The table lists the minimum direct gaps of 7 crystals of four elements, calculated with optB88-vdW in CP2K. The crystal structures used here had been relaxed beforehand with PBE. Unlike the other columns, the mean atomic mass is determined by the composition alone and does not come from the calculations.

```
crystal             mean atomic mass (u)  minimum direct gap (eV)
Ge6Te3Se2S (C2)                       84                     0.21
ZrTi2Pb3O9 (Pmm2)                     64                     2.34
Al3InAs3P (R3m)                       56                     0.90
AlGaIn2N4 (Pmm2)                      48                     0.39
BaSrTi2O6 (P4/mmm)                    42                     2.01
Sr2ZrTiO6 (I4/m)                      41                     2.67
ScAl2BN4 (Pm)                         21                     3.25
```

At the upper end of the range of minimum direct gap lies ScAl2BN4 with 3.25 eV. At the lower end lies Ge6Te3Se2S with 0.21 eV. A tendency is seen for the minimum direct gap to be smaller where the mean atomic mass is higher. An exception to this tendency is ZrTi2Pb3O9: its mean atomic mass is higher than that of AlGaIn2N4 (64 u against 48 u), yet its minimum direct gap is larger (2.34 eV against 0.39 eV). A mean minimum direct gap of 2.34 eV is obtained for the 3 crystals that contain oxygen, compared with 1.19 eV for the others.